Results for films that contain zirconium: surface energy and minimum direct gap

For this sheet I ran PBEsol calculations in Quantum ESPRESSO on 11 films that contain zirconium. The table gives the resulting surface energy and minimum direct gap.

| crystal | crystal structure | film | surface energy (J/m²) | minimum direct gap (eV) |
|---|---|---|---|---|
| ZrSiC2(10-10) | P6_3mc | 14.2 Å | 1.0 | 0.4 |
| ZrHfSe4(100) | I-4m2 | 10.5 Å | 0.3 | 0.8 |
| BaZrS3(100) | Pnma | 10.6 Å | 0.6 | 0.9 |
| ZrTiO4(001) | P2_1 | 10.2 Å | 2.5 | 2.6 |
| ZrHfO4(100) | Cmmm | 10.2 Å | 1.2 | 2.7 |
| ZrSiN2F2(010) | Fdd2 | 7.4 Å | 1.0 | 2.7 |
| ZrSiO4(100) | I-4m2 | 9.3 Å | 0.9 | 3.1 |
| ZrO2(110) | I4_1/amd | 8.5 Å | 1.5 | 3.6 |
| BaCaZr2O6(100) | Imm2 | 11.7 Å | 1.1 | 3.9 |
| Sr2ZrHfO6(100) | I4/m | 11.5 Å | 1.2 | 3.9 |
| Li2ZrF6(10-10) | P-31m | 8.6 Å | 0.3 | 6.9 |

The surface energy and the minimum direct gap do not appear to be related in any clear way here. I average the surface energy separately: 1.4 J/m² for the 6 crystals that contain oxygen, and 0.6 J/m² for the rest.